# Results for crystals of space group R32: lattice parameter c and minimum optical phonon frequency

The following 16 crystals of space group R32 were calculated with SevenNet-0+D3(BJ). The program was SevenNet. The table shows their lattice parameter c and minimum optical phonon frequency. The mean atomic mass is not a result of the calculations. It follows directly from the formula.

| crystal | c (Å) | mean atomic mass (u) | min. optical phonon at Γ (cm⁻¹) |
|---|---|---|---|
| Sc2H3Br3 | 12.08 | 42 | 86.9 |
| CaZrAl2O6 | 12.52 | 28 | -201.0 |
| SrZrAl2O6 | 12.75 | 33 | -224.0 |
| LaScAl2O6 | 12.85 | 33 | -202.4 |
| LaYAl2O6 | 12.89 | 38 | -91.2 |
| ZrAl2PbO6 | 12.90 | 45 | -221.2 |
| SrTiAl2O6 | 12.97 | 29 | -314.2 |
| LaAl2SbO6 | 12.99 | 41 | -182.9 |
| LaAl2BiO6 | 13.02 | 50 | -95.2 |
| BaHfAl2O6 | 13.15 | 47 | -239.5 |
| BaZrAl2O6 | 13.16 | 38 | -230.7 |
| MgGeO3 | 13.35 | 29 | 199.7 |
| BaTiAl2O6 | 13.38 | 34 | -300.2 |
| BaAl2SnO6 | 13.48 | 41 | -217.9 |
| NaLiBi2O6 | 14.25 | 54 | -185.7 |
| RbLiBi2O6 | 14.66 | 61 | -210.8 |

The minimum optical phonon frequency spans a range from -314.2 cm⁻¹ for SrTiAl2O6 to 199.7 cm⁻¹ for MgGeO3. Here the minimum optical phonon frequency does not follow the lattice parameter c in any clear way. Going down the group in the series BaTiAl2O6 -300.2 cm⁻¹, BaZrAl2O6 -230.7 cm⁻¹, BaHfAl2O6 -239.5 cm⁻¹, the minimum optical phonon frequency changes direction along the way. The crystals MgGeO3 and BaTiAl2O6 have almost equal lattice parameter c (13.35 Å and 13.38 Å). Yet their minimum optical phonon frequency is clearly different (199.7 cm⁻¹ and -300.2 cm⁻¹).

Some frequencies in the table are listed as negative. These are imaginary frequencies by convention. They show that the structure is not stable in this form.